### Crystals of space group P4/m: calculated density, lattice parameter a and formation energy

The following table gives calculated values of density, lattice parameter a and formation energy for 8 crystals of space group P4/m. The calculations were carried out in SIESTA at the PBE level. As a rule, PBE yields slightly larger volumes than measurement, which leads to slightly low densities.

```
crystal      density (g/cm³)   a (Å)  formation energy (eV/atom)
Sr4ZrHf3O12              6.9  5.7904                       -3.53
Sr4Zr3HfO12              5.8  5.8037                       -3.50
Li2TaNbO6                5.5  5.4087                       -2.69
Na2SnPbI6                4.1  8.5721                       -0.98
Li2SnPbI6                4.1  8.5513                       -0.85
Tl2SnPbI6                5.3  8.5836                       -0.81
Ag2SnPbI6                5.0  8.5331                       -0.36
Li5LaSi4                 2.7  7.6975                       -0.14
```

On the whole, the formation energy is lower where the density is higher, even if not every pair of crystals follows this pattern. One pair that departs from this trend is Tl2SnPbI6 and Na2SnPbI6. Although the density of Tl2SnPbI6 is higher (5.3 g/cm³ compared with 4.1 g/cm³), its formation energy of -0.81 eV/atom is higher than the -0.98 eV/atom found for Na2SnPbI6.